**Calculated density of states near the Fermi level and mean nearest-neighbour distance for sheets that contain sulfur**

All values of density of states near the Fermi level and mean nearest-neighbour distance in this table come from PBE calculations performed with VASP 6.6.1 on 19 sheets that contain sulfur.

| crystal | DOS within 0.2 eV of the Fermi level (states/eV per atom) | mean nearest-neighbour distance (Å) |
|---|---|---|
| ReWS4 | 0.54 | 2.401 |
| TiWTe2S2 | 0.68 | 2.522 |
| AlInTe2S | 0.29 | 2.726 |
| Ta4WS10 | 0.51 | 2.462 |
| GaSbTe2S | 0.33 | 2.798 |
| Cr2SeS2 | 0.67 | 2.309 |
| ZrSnTe2S2 | 0.28 | 2.682 |
| AlGaCuS4 | 0.33 | 2.277 |
| AlGaCdS4 | 0.25 | 2.386 |
| TiSnSe2S2 | 0.22 | 2.544 |
| Ta3Se4S2 | 0.51 | 2.533 |
| NbSn3Se4S4 | 0.17 | 2.584 |
| PbTeS | 0.95 | 2.921 |
| Nb3TeS5 | 0.92 | 2.522 |
| ZrTiVS6 | 0.53 | 2.421 |
| Ta2Se3S | 0.71 | 2.538 |
| TiPtTe2S2 | 0.36 | 2.479 |
| NbVWS6 | 0.42 | 2.394 |
| NiPS3 | 0.21 | 2.134 |

At the upper end of the range of density of states near the Fermi level lies PbTeS with 0.95 states/eV per atom, and at the lower end NbSn3Se4S4 with 0.17 states/eV per atom. Here the mean nearest-neighbour distance and the density of states near the Fermi level appear to be largely unrelated. The crystals TiSnSe2S2 and Nb3TeS5 have almost the same mean nearest-neighbour distance, 2.544 Å and 2.522 Å, but clearly different values of density of states near the Fermi level, 0.22 states/eV per atom and 0.92 states/eV per atom. A mean density of states near the Fermi level of 0.22 states/eV per atom is found for the 3 entries that contain tin, while the remaining entries give 0.51 states/eV per atom.